Results: minimum direct gap and ionisation energy for films with (11-20) faces that contain nitrogen

For 6 films with (11-20) faces that contain nitrogen I calculated the minimum direct gap and ionisation energy with LDA, using the unnamed plane-wave code. The results are in the table.

```
crystal           crystal structure    film  minimum direct gap (eV)  ionisation energy (eV)
MgSnN2(11-20)                   R3m  10.1 Å                     0.19                     5.2
Y2ScInN4(11-20)                R-3m   8.3 Å                     0.61                     3.7
Ga5AsP2N2(11-20)                R3m   5.4 Å                     0.75                     5.4
Zr2SN2(11-20)              P6_3/mmc   3.6 Å                     0.92                     5.6
In4As3N(11-20)                  R3m   4.1 Å                     1.50                     5.5
BN(11-20)                  wurtzite   5.1 Å                     3.81                     6.8
```

BN(11-20) has the largest minimum direct gap in the table, 3.81 eV, and MgSnN2(11-20) has the smallest minimum direct gap, 0.19 eV. On the whole, the ionisation energy is higher where the minimum direct gap is larger. Y2ScInN4(11-20) and MgSnN2(11-20) go against this. Y2ScInN4(11-20) has the larger minimum direct gap of the two, 0.61 eV compared with 0.19 eV, but its ionisation energy, 3.7 eV, is lower than the 5.2 eV of MgSnN2(11-20).